# Films with (001) faces and their calculated mean nearest-neighbour distance, work function and density of states near the Fermi level

Listed below are 10 films with (001) faces together with their mean nearest-neighbour distance, work function and density of states near the Fermi level. These quantities were computed at the LDA level, and the unnamed code was used for all calculations.

```
crystal         crystal structure                     film  mean nearest-neighbour distance (Å)  work function (eV)  DOS within 0.2 eV of the Fermi level (states/eV per atom)
Ti2Ag(001)                 I4/mmm                    6.0 Å                                2.800                 4.3                                                       2.09
PaC2(001)                       –    9 Å, C at the surface                                1.663                 4.7                                                       0.79
ZnSb2(001)                   Pa-3                   13.1 Å                                2.684                 4.8                                                       0.50
CaGe(001)                       –   8 Å, Ca at the surface                                2.778                 3.8                                                       0.49
CaLaGe2(001)                    –   8 Å, La at the surface                                2.787                 2.9                                                       0.45
Ni3Sn2Sb2(001)               C2/m                   15.1 Å                                2.508                 4.4                                                       0.45
CuAg2(001)                      –  12 Å, Cu at the surface                                2.666                 4.7                                                       0.28
Ag2Au(001)                      –  12 Å, Au at the surface                                2.823                 5.5                                                       0.26
Ag(001)                       fcc                   16.0 Å                                2.813                 4.7                                                       0.25
YP(001)                 rock salt                   11.2 Å                                2.743                 4.3                                                       0.10
```

- Of all entries, Ag2Au(001) shows the largest work function (5.5 eV) and CaLaGe2(001) the smallest (2.9 eV).
- No consistent trend linking the work function to the density of states near the Fermi level can be identified from the values listed.
- A mean work function of 4.8 eV is obtained for the 4 crystals that contain silver, and one of 4.2 eV for the remaining crystals.